## Computed mean nearest-neighbour distance and density, crystals that contain lithium

The unnamed code was used with HSE06 to calculate the mean nearest-neighbour distance and density of the 9 crystals that contain lithium tabulated below. Please note that the mean atomic mass is fixed by the formula alone and is not one of the calculated quantities.

\begin{tabular}{lrrrr}
\hline
crystal & structure & mean nearest-neighbour distance (Å) & density (g/cm³) & mean atomic mass (u) \\
\hline
LiPt8 & I4/mmm & 2.6864 & 19.72 & 174.2 \\
Li2Al2Te3Se & C2 & 2.5316 & 3.91 & 66.2 \\
BaSrLi2Bi2 & P-3m1 & 3.0966 & 5.82 & 109.5 \\
LiInSeS & I2\_12\_12\_1 & 2.4853 & 3.95 & 58.2 \\
LiPd2Sn & Heusler & 2.7231 & 9.04 & 84.6 \\
LiCuHgPbTe4 & I-4 & 2.6781 & 6.35 & 123.6 \\
Li2HgSiSe4 & I-4 & 2.4004 & 4.75 & 69.8 \\
LiIn2BiSe2 & I-4m2 & 2.6525 & 5.56 & 100.6 \\
Li2HgPbTe4 & I-42m & 2.7635 & 5.77 & 116.5 \\
\hline
\end{tabular}

Sorting the table by mean nearest-neighbour distance shows that the density is mostly higher where the mean nearest-neighbour distance is larger, though not in every case. One counter-example is BaSrLi2Bi2, whose mean nearest-neighbour distance of 3.0966 Å is larger than the 2.6864 Å of LiPt8. Even so, its density is lower, at 5.82 g/cm³ compared with 19.72 g/cm³. At 3.0966 Å, the mean nearest-neighbour distance of BaSrLi2Bi2 is the largest in the table, whereas that of Li2HgSiSe4, at 2.4004 Å, is the smallest.